**Density, elastic constant C44, minimum optical phonon frequency and elastic constant C12 for a set of crystals that contain arsenic**

What follows is a table of 10 crystals that contain arsenic with their density, elastic constant C44, minimum optical phonon frequency and elastic constant C12, each value calculated with PET-OMAD-S in UPET.

```
crystal      structure  density (g/cm³)  C44 (GPa)  min. optical phonon at Γ (cm⁻¹)  C12 (GPa)
Al2Ga2SbAs3      P-4m2            4.611       43.6                               60         24
CaCd2BiAs         P3m1            6.868       13.7                               47         33
In5As4P            R3m            5.430       22.3                               31         38
Ga4SbAs2P        I-42m            5.187       51.8                               74         44
ZnSnAs2          I-42d            5.531       38.9                               58         45
Hg3As2           Pn-3m            9.434        2.1                              -40         51
B5Sb4As            R3m            6.027       63.7                               60         52
CoAsS            P2_13            6.612       87.3                              152         57
Mo2AsP           P-6m2            8.314      147.3                              181        119
VWAsC              R3m           10.654       53.5                              114        133
```

The density and the elastic constant C12 broadly go together here, so that a higher density usually comes with a higher elastic constant C12. An example that does not follow the pattern is CaCd2BiAs, whose density of 6.868 g/cm³ exceeds the 5.531 g/cm³ of ZnSnAs2, while the elastic constant C12 of CaCd2BiAs (33 GPa) is lower than that of ZnSnAs2 (45 GPa). Of all the crystals in the table, VWAsC has the highest elastic constant C12, at 133 GPa, while Al2Ga2SbAs3 has the lowest, at 24 GPa.

The table lists the phonon frequencies, and any that are negative are really imaginary. That is the sign that the structure is not stable in this particular form. It is worth remembering that some of these crystals exist only on paper, and calculations of this kind don't show whether all of them can be made.